## Calculated maximum shift of a host atom and outward shift of the neighbours for point defects in crystals that contain indium

The table lists 8 point defects in crystals that contain indium with their maximum shift of a host atom and outward shift of the neighbours. Every value comes from my PET-OMat-S calculations in UPET.

```
crystal,crystal structure,defect,max. shift of a host atom (Å),mean outward shift of neighbours (Å)
Al6InAs2P5,Imm2,"P-on-As antisite (next to 2 Al and 2 In), cell of 28 atoms",0.07,-0.06
InAg3,P-3m1,"Ag-on-In antisite, cell of 36 atoms",0.05,-0.03
InSb,zinc blende,"In-on-Sb antisite, cell of 32 atoms",0.02,-0.02
InAlN2,Pmc2_1,"N vacancy (site 1 of 2), cell of 31 atoms",0.20,0.00
MnInNi2,Heusler,"In-on-Mn antisite, cell of 32 atoms",0.05,0.05
Al2Ga3InP6,Pmm2,"Ga-on-P antisite (site 1 of 6), cell of 24 atoms",0.19,0.09
AlInAsP,R3m,"Al-on-P antisite (next to 1 Al and 3 In), cell of 32 atoms",0.22,0.11
Al3InO6,R3,"Al vacancy (site 1 of 3), cell of 39 atoms",0.21,0.19
```

Where the maximum shift of a host atom is larger, the outward shift of the neighbours is mostly larger as well. Compare the P-on-As antisite in Al6InAs2P5 with the In-on-Sb antisite in InSb. The maximum shift of a host atom of the P-on-As antisite in Al6InAs2P5 is 0.07 Å, that of the In-on-Sb antisite in InSb 0.02 Å, but the outward shift of the neighbours of the P-on-As antisite in Al6InAs2P5, -0.06 Å, is smaller than that of the In-on-Sb antisite in InSb, -0.02 Å. The maximum shift of a host atom ranges from 0.02 Å for the In-on-Sb antisite in InSb up to 0.22 Å for the Al-on-P antisite in AlInAsP.